Young's modulus and mean nearest-neighbour distance of crystals of space group C2 that contain phosphorus, a worked exercise

We begin with a table of 17 crystals of space group C2 that contain phosphorus, giving the Young's modulus and mean nearest-neighbour distance of each as calculated with GFN1-xTB in the program tblite.

| crystal | Young's modulus (GPa) | mean nearest-neighbour distance (Å) |
|---|---|---|
| Al2Ga3InP6 | 93 | 2.407 |
| In5As2P3 | 56 | 2.590 |
| Al2GaIn2P5 | 85 | 2.417 |
| Ga3In2P5 | 90 | 2.445 |
| Al2Ga3In3P8 | 88 | 2.423 |
| AlGa2As2P | 82 | 2.423 |
| Al2Ga2SbAsP2 | 80 | 2.416 |
| In7As2P5 | 57 | 2.588 |
| Al4GaInAs2P4 | 77 | 2.411 |
| Al3GaIn6P10 | 77 | 2.489 |
| Al2Ga4As3P3 | 84 | 2.420 |
| B5As2P3 | 311 | 1.993 |
| AlGa3In6P10 | 80 | 2.492 |
| In2AsP | 51 | 2.593 |
| In6SbAsP4 | 48 | 2.605 |
| AlGa2In2P5 | 85 | 2.433 |
| Al2Ga4SbAs4P | 74 | 2.456 |

The mean nearest-neighbour distance is largest for In6SbAsP4 (2.605 Å) and smallest for B5As2P3 (1.993 Å). The Young's modulus and the mean nearest-neighbour distance broadly move in opposite directions: the crystals with a higher Young's modulus are, for the most part, those with a smaller mean nearest-neighbour distance. This does not hold for every pair. Although the Young's modulus of Ga3In2P5 (90 GPa) is higher than that of Al4GaInAs2P4 (77 GPa), the mean nearest-neighbour distance of Ga3In2P5 is larger: 2.445 Å against 2.411 Å.